This brief covers 8 point defects in crystals that contain copper. Their outward shift of the neighbours, maximum shift of a host atom and defect formation energy were calculated with PET-OMat-S, run in UPET.

| crystal | crystal structure | defect | mean outward shift of neighbours (Å) | max. shift of a host atom (Å) | defect formation energy (eV) |
|---|---|---|---|---|---|
| GaCuS2 | P3m1 | Cu vacancy, −4.5% biaxial strain in the (0001) plane, cell of 35 atoms | -0.15 | 0.21 | -0.16 |
| Cu2AuPd6Sn3 | Pmmm | Cu vacancy, cell of 23 atoms | -0.01 | 0.11 | 0.39 |
| CuSn | NiAs type | Cu vacancy, cell of 31 atoms | -0.05 | 0.05 | 0.50 |
| MgCu4Sn | F-43m | Cu vacancy, cell of 23 atoms | -0.04 | 0.06 | 0.94 |
| CuAg7O4 | R-3m | Cu-on-Ag antisite (site 3 of 3), cell of 24 atoms | -0.24 | 0.24 | -0.59 |
| ZrCuSiP | P4/nmm | Si-on-Cu antisite, cell of 32 atoms | 0.02 | 0.09 | 1.72 |
| LiIn2CuSe4 | I-4 | Cu-on-In antisite (site 2 of 2), cell of 32 atoms | -0.19 | 0.19 | 1.75 |
| GaCuO2 | P6_3/mmc | Cu vacancy, cell of 31 atoms | 0.05 | 0.05 | 0.79 |

Where the outward shift of the neighbours is larger, the maximum shift of a host atom is mostly smaller. The Si-on-Cu antisite in ZrCuSiP and the Cu vacancy in CuSn run against this: the Si-on-Cu antisite in ZrCuSiP has the larger outward shift of the neighbours (0.02 Å against -0.05 Å), yet its maximum shift of a host atom is larger, 0.09 Å against 0.05 Å. The mean maximum shift of a host atom is 0.07 Å over the 3 crystals that contain tin and 0.16 Å over the remainder. Only neutral defects are considered, with atoms exchanged with the pure elements.